**A comparison of crystals that contain beryllium by densities**

For this report I calculated the densities of 8 crystals that contain beryllium with PBE, using VASP 6.6.1, and the results are collected in the table. The mean atomic mass follows from the formula of each crystal and was not obtained from the calculations.

```
crystal,structure,density (g/cm³),mean atomic mass (u)
BeSb,P4/mmm,5.36,65
Zn2BeSe3,Imm2,4.88,63
Be2Bi,cubic Laves,7.58,76
BeTe,I4/mmm,5.89,68
Be4C,I422,2.13,10
Be3Te,P4/mmm,4.64,39
ZnBe2Se3,I-4m2,4.58,53
Be2Pd,P6/mmm,6.58,41
```

At the top of the range for density is Be2Bi with 7.58 g/cm³, and at the bottom is Be4C with 2.13 g/cm³. As far as I can see, the density tends to be higher where the mean atomic mass is higher, with some exceptions. I noticed at least one case that does not fit. With 65 u, the mean atomic mass of BeSb is higher than the 41 u of Be2Pd, but the density of BeSb is lower, at 5.36 g/cm³ against 6.58 g/cm³. I found that BeSb is the less dense crystal even though its atoms are heavier than those of Be2Pd. This is because each atom in BeSb takes up 20.24 Å³, while in Be2Pd it takes up 10.46 Å³. As density is mean atomic mass over volume per atom, the extra room is the reason.